Below you find the band gaps of 9 crystals of space group P2_1/c. None of these values were measured. They were calculated with LDA in GPAW 26.7.0. All structures had been relaxed in advance. That relaxation used r2SCAN, a different method. The mean atomic mass is not a calculated result. It follows directly from the chemical formula.

| crystal | mean atomic mass (u) | band gap (eV) |
|---|---|---|
| HfO2 | 70 | 3.90 |
| ZrHfO4 | 56 | 3.58 |
| LaLuAl2O6 | 46 | 3.21 |
| LuYAl2O6 | 41 | 2.82 |
| ZrGeO4 | 38 | 2.32 |
| Bi2O3 | 93 | 2.21 |
| K2TiCl6 | 38 | 2.03 |
| Cd2SiGeO6 | 42 | 1.77 |
| RhBi2 | 174 | 0.00 |

The band gap is largest for HfO2. Its value is 3.90 eV. The band gap is smallest for RhBi2. Its value is 0.00 eV. Next, compare the mean atomic mass with the band gap. In this table, the two show no clear relation.